Table of band gap and formation energy for crystals that contain scandium

Here we list 16 crystals that contain scandium together with their band gap and formation energy. The values are results of PBEsol calculations that we run in VASP.

| crystal | structure | band gap (eV) | formation energy (eV/atom) |
|---|---|---|---|
| Sc2CuO4 | I4/mmm | 0.00 | -2.6328 |
| ScAl3Ga4O12 | P1 | 3.12 | -2.5812 |
| Sc3AlCu2O8 | R-3m | 0.00 | -2.5236 |
| ScN | NiAs type | 0.00 | -1.7433 |
| Y2Sc2AlN5 | Cm | 0.37 | -1.6949 |
| La2ScAlSe6 | P4/mmm | 0.41 | -1.3318 |
| ScTlSeS | P2_1/m | 0.47 | -1.3174 |
| Li2ScBiS4 | C2/m | 1.48 | -1.2848 |
| Li2Sc2TeSe3 | R3m | 0.67 | -1.1964 |
| ScGa2N3 | Cm | 2.17 | -0.9444 |
| ScAl2GaP4 | Pm | 1.41 | -0.5734 |
| Sc2V2AlGaAs2 | P2_1 | 0.00 | -0.5142 |
| Sc2InPd | F-43m | 0.00 | -0.4840 |
| La3Sc3Hg2C2 | P-4m2 | 0.00 | -0.3553 |
| Sc3B5As8 | Pm | 0.00 | -0.2045 |
| Sc2V2CuPt | P4/mmm | 0.00 | -0.1244 |

Of all crystals in the table, Sc2V2CuPt has the highest formation energy (-0.1244 eV/atom) and Sc2CuO4 the lowest (-2.6328 eV/atom). We find no clear link between formation energy and band gap in these data.